**Computed band gaps of crystals that contain aluminium**

We calculated the band gaps of 7 crystals that contain aluminium with G0W0@PBE in VASP, and the table collects the results. All structures were taken after a relaxation with PBEsol. Unlike the other columns, the mean atomic mass comes directly from the formula, not from the calculations.

\begin{tabular}{lrrr}
\hline
crystal & structure & mean atomic mass (u) & band gap (eV) \\
\hline
Al2GaInAs3P & Pm & 62 & 1.70 \\
KAlF4 & Cmmm & 24 & 11.00 \\
Al3In2BN6 & P1 & 34 & 3.36 \\
AlAgS2 & P3m1 & 50 & 2.83 \\
YAl2Ga2InP6 & Cm & 49 & 1.96 \\
Al2In2SbAsP2 & Pmm2 & 68 & 1.03 \\
YAlO3 & P6\_3/mmc & 33 & 5.57 \\
\hline
\end{tabular}

KAlF4 has the largest band gap in the table, 11.00 eV, and Al2In2SbAsP2 the smallest, 1.03 eV. A higher mean atomic mass tends to go with a smaller band gap in this table. AlAgS2 and YAl2Ga2InP6 go against this tendency: AlAgS2 has the higher mean atomic mass (50 u against 49 u), yet its band gap, 2.83 eV, is larger than that of YAl2Ga2InP6, 1.96 eV. Of the crystals listed, 4 contain indium. Their mean band gap is 2.01 eV, compared with 6.47 eV for the others.